The mean nearest-neighbour distance and surface energy given below for 13 films with (11-20) faces that contain bromine come from calculations with PET-OMAD-S in UPET.

```
crystal            crystal structure    film  mean nearest-neighbour distance (Å)  surface energy (J/m²)
Sn2SbBr(11-20)                 P-6m2   6.4 Å                                 2.92                    0.4
Mg2PBr(11-20)                    R3m   4.2 Å                                 2.43                    0.4
KSn2AsBr2(11-20)               P-6m2   6.3 Å                                 2.93                    0.3
Na2BrCl(11-20)                  R-3m  10.4 Å                                 2.78                    0.3
NaAgBrCl(11-20)                  R3m   8.1 Å                                 2.64                    0.3
Na4TlBrCl4(11-20)               R-3m   4.1 Å                                 2.68                    0.2
Zn2AsBr(11-20)                   R3m   8.1 Å                                 2.39                    0.2
CaCdAsBr(11-20)                P-6m2   7.2 Å                                 2.69                    0.2
Ca2BrCl3(11-20)                P-6m2   9.4 Å                                 2.64                    0.1
Mg2BrCl3(11-20)                P-6m2   4.3 Å                                 2.43                    0.1
LiCuBrCl(11-20)                 P3m1  11.6 Å                                 2.31                    0.0
CuAgBr2(11-20)                   R3m   6.1 Å                                 2.43                    0.0
Cu2AsBr(11-20)                  P3m1   8.9 Å                                 2.34                    0.0
```

KSn2AsBr2(11-20) stands out with the largest mean nearest-neighbour distance, 2.93 Å, whereas the smallest value, 2.31 Å, is found for LiCuBrCl(11-20). As a rule, though not in every case, the crystals with a higher surface energy are also those with a larger mean nearest-neighbour distance. Mg2PBr(11-20) and CaCdAsBr(11-20) go against this tendency: with a surface energy of 0.4 J/m², Mg2PBr(11-20) exceeds CaCdAsBr(11-20) (0.2 J/m²) in this respect, yet its mean nearest-neighbour distance, 2.43 Å, is smaller than that of CaCdAsBr(11-20), 2.69 Å. Zn2AsBr(11-20) and Ca2BrCl3(11-20) also go against the tendency: Zn2AsBr(11-20) has the higher surface energy (0.2 J/m² against 0.1 J/m²), yet its mean nearest-neighbour distance is smaller than that of Ca2BrCl3(11-20) (2.39 Å against 2.64 Å).